For 9 crystals of space group Cmcm, the Poisson's ratio and Debye temperature were calculated with PET-OMAD-S in UPET 0.3.1 and are given below.

\begin{tabular}{lrr}
\hline
crystal & Poisson's ratio & elastic Debye temperature (K) \\
\hline
NiB & 0.319 & 653.43 \\
YVAl6 & 0.220 & 523.78 \\
WO3 & 0.318 & 435.86 \\
Pt6Si2Ge & 0.374 & 260.13 \\
BaGe2Sn & 0.278 & 191.65 \\
InCl & 0.337 & 146.24 \\
InI & 0.275 & 132.66 \\
InBr & 0.331 & 132.06 \\
CsAg2I3 & 0.285 & 97.81 \\
\hline
\end{tabular}

Debye temperature and Poisson's ratio show no consistent trend with respect to each other here. Of all entries, the Poisson's ratio is highest for Pt6Si2Ge, at 0.374, and lowest for YVAl6, at 0.220. Within one group, the Poisson's ratio falls with each heavier member of the series InCl 0.337, InBr 0.331, InI 0.275.